## Computed shear modulus and formation energy for crystals that contain titanium

This table gives calculated values, not measured ones: the shear modulus and formation energy of 9 crystals that contain titanium, obtained with SevenNet-l3i5 in SevenNet. The calculations do not produce the mean atomic mass. It comes directly from the chemical formula.

| crystal | mean atomic mass (u) | shear modulus (GPa) | formation energy (eV/atom) |
|---|---|---|---|
| TiV3N4 (Pm-3m) | 32.1 | 55.90 | -1.181 |
| Ti2Cr2C3 (C2/m) | 33.7 | 87.10 | -0.558 |
| TiCrAsC (R3m) | 46.7 | 63.23 | -0.607 |
| ZrHfTi2S8 (P2) | 51.8 | 34.01 | -1.289 |
| BaSrHfTiO6 (P4/nmm) | 54.7 | 99.07 | -3.227 |
| Ba2TiPbO6 (Amm2) | 62.6 | 57.52 | -2.392 |
| TiCo4Mo (P-6m2) | 63.3 | 66.42 | -0.223 |
| TiTa3NbC5 (R3m) | 74.4 | 162.41 | -0.684 |
| Ca3TiBi2C (P-6m2) | 85.4 | 17.57 | -0.389 |

Across these crystals, knowing the formation energy tells little about the shear modulus. The highest shear modulus belongs to TiTa3NbC5 (162.41 GPa), the lowest to Ca3TiBi2C (17.57 GPa).